Crystals that contain ruthenium, with calculated elastic constant C11, entropy at 298 K and mean nearest-neighbour distance

The table listed the elastic constant C11, entropy at 298 K and mean nearest-neighbour distance of 10 crystals that contain ruthenium, calculated with PET-OMAD-S in UPET 0.3.1.

\begin{tabular}{lrrrr}
\hline
crystal & structure & C11 (GPa) & entropy at 298 K (J/(K·mol of atoms)) & mean nearest-neighbour distance (Å) \\
\hline
Sr2RuH6 & Fm-3m & 96.60 & 14.8 & 1.92 \\
RuSi & P2\_13 & 285.02 & 24.1 & 2.38 \\
VRuSi & half-Heusler & 242.03 & 27.4 & 2.45 \\
RuMoSi & half-Heusler & 301.25 & 25.2 & 2.49 \\
CuRu & P4/mmm & 285.29 & 34.0 & 2.53 \\
LiAl2Ru & Heusler & 150.78 & 23.7 & 2.59 \\
Ga2IrRu & Heusler & 331.13 & 33.2 & 2.60 \\
V2RuW & Heusler & 427.50 & 27.1 & 2.61 \\
TiAlRu2 & Heusler & 336.36 & 25.9 & 2.61 \\
Ti2RuMo & P4/mmm & 291.88 & 28.5 & 2.66 \\
\hline
\end{tabular}

- No crystal in the table exceeded V2RuW in elastic constant C11, which came to 427.50 GPa, and none fell below Sr2RuH6, at 96.60 GPa.
- The table showed a tendency for crystals of larger mean nearest-neighbour distance to have a higher elastic constant C11.
- The tendency did not hold for LiAl2Ru and RuSi. With a larger mean nearest-neighbour distance (2.59 Å against 2.38 Å), LiAl2Ru nevertheless had the lower elastic constant C11 of the two (150.78 GPa against 285.02 GPa).
- Another exception was found for Ti2RuMo and Ga2IrRu. Although Ti2RuMo had the larger mean nearest-neighbour distance, at 2.66 Å compared with 2.60 Å for Ga2IrRu, its elastic constant C11 (291.88 GPa) was lower than that of Ga2IrRu (331.13 GPa).
- With a mean nearest-neighbour distance of 2.59 Å, LiAl2Ru was close to Ga2IrRu (2.60 Å), but its elastic constant C11 of 150.78 GPa differed clearly from the 331.13 GPa of Ga2IrRu.